## Minimum direct gaps of crystals that contain silicon

This table holds minimum direct gaps for 10 crystals that contain silicon. The values come from revPBE calculations in ABINIT. Geometries were relaxed with PBE in a preceding step. The column for mean atomic mass is derived from the formula alone.

| crystal | structure | minimum direct gap (eV) | mean atomic mass (u) |
|---|---|---|---|
| SiGe | Imm2 | 0.398 | 50.36 |
| Si7Ge | P-43m | 0.471 | 33.65 |
| Si2Sn | C2/m | 0.598 | 58.29 |
| SiGe | zinc blende | 1.378 | 50.36 |
| HfSi2SnO8 | I-4m2 | 2.605 | 40.11 |
| Si4SnC5 | R3m | 2.692 | 29.11 |
| Si5SnC6 | R3 | 2.731 | 27.60 |
| ZrHfTiSiO8 | I-4m2 | 3.714 | 39.47 |
| Si5GeN8 | Pm | 4.149 | 23.22 |
| ZrSi3O8 | R3m | 4.672 | 25.29 |

The minimum direct gap ranges from 0.398 eV for SiGe (Imm2) to 4.672 eV for ZrSi3O8. The mean atomic mass tends to be lower where the minimum direct gap is larger.

SiGe (zinc blende) runs against this: its minimum direct gap is larger than that of Si7Ge (1.378 eV against 0.471 eV), but its mean atomic mass is higher (50.36 u against 33.65 u). Averaged over the 3 crystals that contain oxygen, the minimum direct gap is 3.664 eV. The remaining crystals average 1.774 eV.